This entry collects the elastic constant C11 and Young's modulus of 16 crystals of space group P-6. All values come from SevenNet-0 calculations run in SevenNet.

```
crystal      C11 (GPa)  Young's modulus (GPa)
Ta2Co12P7          271                 131.67
Ba2MgS3             70                  36.59
Ti3Ir3Si2Ge        271                 115.24
Ta5NbC6            385                 225.70
Ta2VN3             298                 158.72
Pd6Si2Ge           196                  71.56
Hf2Ru2AsP          259                 110.52
Ge3Sn3N8           177                 124.12
TaNbN2             336                 210.76
MgAuPt4            231                  96.47
V3Ga3N8            140                  63.86
NaY3TeSeS3          42                  14.01
Hf3Ta2WN6          292                 170.47
Ta4NbVN6           338                 191.24
Co3Pd3Si2Ge        239                 138.27
TaNbVN3            285                 154.71
```

Sorting the table by elastic constant C11 shows the Young's modulus changing in the same direction in most cases, if not in all. Not every pair follows it, however. For Ti3Ir3Si2Ge the elastic constant C11 is 271 GPa and for Co3Pd3Si2Ge it is 239 GPa, so Ti3Ir3Si2Ge has the higher elastic constant C11, but its Young's modulus of 115.24 GPa is lower than the 138.27 GPa found for Co3Pd3Si2Ge.

Hf2Ru2AsP is also an exception when set beside Ge3Sn3N8, because its elastic constant C11 of 259 GPa is higher than the 177 GPa of Ge3Sn3N8 while its Young's modulus of 110.52 GPa is lower than the 124.12 GPa of Ge3Sn3N8. Taking only the 4 crystals that contain niobium, the Young's modulus averages 195.60 GPa, whereas the others average 102.62 GPa. No crystal here exceeds Ta5NbC6 in Young's modulus, and none falls below NaY3TeSeS3, whose value of 14.01 GPa compares with 225.70 GPa for Ta5NbC6.